Calculated values of volume per atom and formation energy for crystals that contain thallium

Listed below are the volume per atom and formation energy of 16 crystals that contain thallium, as calculated with r2SCAN in VASP.

| crystal | structure | volume per atom (Å³) | formation energy (eV/atom) |
|---|---|---|---|
| Ca6MgTl | R-3m | 34.503 | -0.11 |
| Cs2AlTlCl6 | P4/mmm | 32.526 | -1.68 |
| CsNaYTlCl6 | F-43m | 30.002 | -2.21 |
| TaTl3S4 | I-43m | 29.019 | -0.82 |
| Tl2SnCl6 | Fm-3m | 27.794 | -1.23 |
| TlAgSe | Pnma | 24.765 | -0.31 |
| InTlS2 | R-3m | 24.262 | -0.70 |
| Mg2AlTl | F-43m | 22.230 | 0.18 |
| Mg10TlCd | C2 | 22.180 | -0.03 |
| Tl3SeO4F | I4/mcm | 18.722 | -1.14 |
| TlAuPd2 | P4_2/mmc | 17.462 | -0.16 |
| TlPd6BBi | P-6 | 16.199 | -0.18 |
| Na3TlF6 | Fm-3m | 15.751 | -2.47 |
| LiTlC | half-Heusler | 14.265 | 0.71 |
| TlCoF3 | P4/mmm | 13.860 | -2.07 |
| TaTlF8 | Amm2 | 13.432 | -2.82 |

Values of the volume per atom range from 13.432 Å³ for TaTlF8 to 34.503 Å³ for Ca6MgTl. A clear correlation between formation energy and volume per atom is not found in the present data. Averaged over the 3 crystals that contain chlorine, the volume per atom is 30.107 Å³. For the other crystals, the average is 20.512 Å³.